Point defects in crystals that contain tellurium: maximum gap near the Fermi level and defect formation energy

Here we compare maximum gap near the Fermi level and defect formation energy for 9 point defects in crystals that contain tellurium. The values come from calculations with rev-vdW-DF2, run in Quantum ESPRESSO.

```
crystal      crystal structure                                                                          defect  max. gap near the Fermi level (eV)  defect formation energy (eV)
MoTeSe                   P-6m2  Se-on-Te antisite, −0.75% biaxial strain in the (0001) plane, cell of 24 atoms                                0.44                        −0.901
WMoTe2Se2                P-6m2                                              Mo-on-W antisite, cell of 24 atoms                                0.65                        −0.421
ScGe2SbTe5                P3m1                                             Ge-on-Sb antisite, cell of 36 atoms                                0.42                        −0.006
GeBi2Te4                  R-3m                               Ge-on-Te antisite (3-fold site), cell of 28 atoms                                0.38                         1.624
GeBiSb3Te7                P3m1                                      Te vacancy (site 5 of 7), cell of 35 atoms                                0.28                         1.880
GeBi2Sb2Te7               P3m1                                      Te vacancy (site 5 of 7), cell of 35 atoms                                0.25                         1.950
W2Mo2Te5Se3               P3m1                                      Te vacancy (site 5 of 5), cell of 35 atoms                                0.51                         2.191
Sc2Ge2Te5                P-3m1                                             Ge-on-Sc antisite, cell of 36 atoms                                0.70                         2.928
Mo2TeSe3                  P3m1                               Mo-on-Se antisite (site 2 of 3), cell of 24 atoms                                0.32                         4.654
```

Of all the crystals here, the Ge-on-Sc antisite in Sc2Ge2Te5 has the largest maximum gap near the Fermi level. Its value is 0.70 eV. The smallest maximum gap near the Fermi level is that of the Te vacancy in GeBi2Sb2Te7, 0.25 eV. Defect formation energy and maximum gap near the Fermi level do not follow each other in any clear way in this set. Group the crystals by whether they contain bismuth. There are 3 that do, with a mean maximum gap near the Fermi level of 0.30 eV. The others have a mean of 0.51 eV. Two points about the defects. They are neutral, and their energies assume atoms are exchanged with the pure elements.